Computed elastic constant C13, volume per atom and formation energy of crystals that contain silicon

PET-OMat-S calculations in UPET 0.3.1 supplied the elastic constant C13, volume per atom and formation energy of the 9 crystals that contain silicon in the following table.

```
crystal	structure	C13 (GPa)	volume per atom (Å³)	formation energy (eV/atom)
PtIr3Si4	P4mm	153.9	14.3	-0.52
Si11Sn	R3	32.0	21.5	0.05
TaNiSi2	I4/mmm	97.0	13.6	-0.18
ScTaPd2Si2	R3m	95.5	18.0	-0.56
YTi2Si2	P-3m1	55.3	20.9	-0.40
MgZr11Si8	P4/m	81.5	18.7	-0.84
Si6Ge7Sn	R3	28.0	22.9	0.04
TiMoSi2	R-3m	114.2	16.0	-0.14
Ru4SiPb3	R3	68.2	18.1	0.36
```

On the whole, the elastic constant C13 is lower where the volume per atom is larger. An exception is PtIr3Si4: its volume per atom is larger than that of TaNiSi2 (14.3 Å³ against 13.6 Å³), yet its elastic constant C13 is higher (153.9 GPa against 97.0 GPa). The elastic constant C13 ranges from 28.0 GPa for Si6Ge7Sn to 153.9 GPa for PtIr3Si4.